Using PBEsol in the unnamed code, we calculated the substitution energy and distance to the site's neighbours of 10 platinum-doped crystals, which the table below summarizes.

```
crystal  crystal structure                      defect  substitution energy (eV)  mean distance to neighbours (Å)
Nb3Au2              I4/mmm  Pt-doped, cell of 25 atoms                    -0.585                            2.996
Ti                     hcp  Pt-doped, cell of 36 atoms                    -1.656                            2.848
Pd                     fcc  Pt-doped, cell of 27 atoms                    -0.107                            2.742
ThNi2          cubic Laves  Pt-doped, cell of 24 atoms                    -1.124                            2.614
LaIrSi3               I4mm  Pt-doped, cell of 25 atoms                    -0.040                            2.418
Cr2CuS4             spinel  Pt-doped, cell of 28 atoms                     0.815                            2.382
CdSiP2               I-42d  Pt-doped, cell of 40 atoms                     0.218                            2.340
SiC            zinc blende  Pt-doped, cell of 32 atoms                     4.893                            2.045
Ge3N4               P6_3/m  Pt-doped, cell of 28 atoms                     4.780                            2.006
ZrO2              P4_2/nmc  Pt-doped, cell of 48 atoms                    10.028                            2.005
```

Where the distance to the site's neighbours is larger, the substitution energy is usually lower. The trend does not hold for Pt-doped Nb3Au2 and Pt-doped Ti. Although the distance to the site's neighbours of Pt-doped Nb3Au2 is larger (2.996 Å compared with 2.848 Å), its substitution energy is higher, at -0.585 eV against -1.656 eV. The substitution energy spans from -1.656 eV for Pt-doped Ti to 10.028 eV for Pt-doped ZrO2. Each defect is neutral, and its energy refers to exchange of atoms with the pure elements.